### Density of states near the Fermi level and work function across films with (010) faces that contain silicon

Take 11 films with (010) faces that contain silicon. Their density of states near the Fermi level and work function were worked out with LDA in VASP, and that is what the table shows. The geometries used here come from an earlier relaxation with r2SCAN.

```
crystal           crystal structure    film  DOS within 0.2 eV of the Fermi level (states/eV per atom)  work function (eV)
WMoSi3Ge(010)                  Amm2   9.1 Å                                                        0.5               4.564
CoPtSiGe(010)                Pmc2_1  12.1 Å                                                        0.4               4.966
CoNiSiGe(010)                Pmc2_1  17.5 Å                                                        0.4               4.641
MoSiGe(010)                    Fdd2   6.6 Å                                                        0.7               4.548
TiSiGe(010)                    Fdd2   6.5 Å                                                        1.1               4.203
Ti2SiGe(010)                   C2/m   9.1 Å                                                        0.9               4.342
TiPdSi2(010)                 P2_1/m   7.0 Å                                                        0.6               4.733
Zr3Ru2MoSi3(010)               Amm2  17.7 Å                                                        0.5               4.182
NiSi(010)                      Pmmn  14.6 Å                                                        0.3               5.087
Pd2SiGe(010)                 Pmc2_1  18.5 Å                                                        0.4               4.654
TiSi(010)                      Cmmm   6.2 Å                                                        0.8               3.838
```

On the whole, the larger the work function, the lower the density of states near the Fermi level, as a rule rather than without fail. An exception is MoSiGe(010): its work function is larger than that of Zr3Ru2MoSi3(010) (4.548 eV against 4.182 eV), yet its density of states near the Fermi level is higher (0.7 states/eV per atom against 0.5 states/eV per atom). With work functions of 4.203 eV and 4.182 eV, TiSiGe(010) and Zr3Ru2MoSi3(010) are practically level, while their densities of states near the Fermi level, 1.1 states/eV per atom and 0.5 states/eV per atom, differ clearly.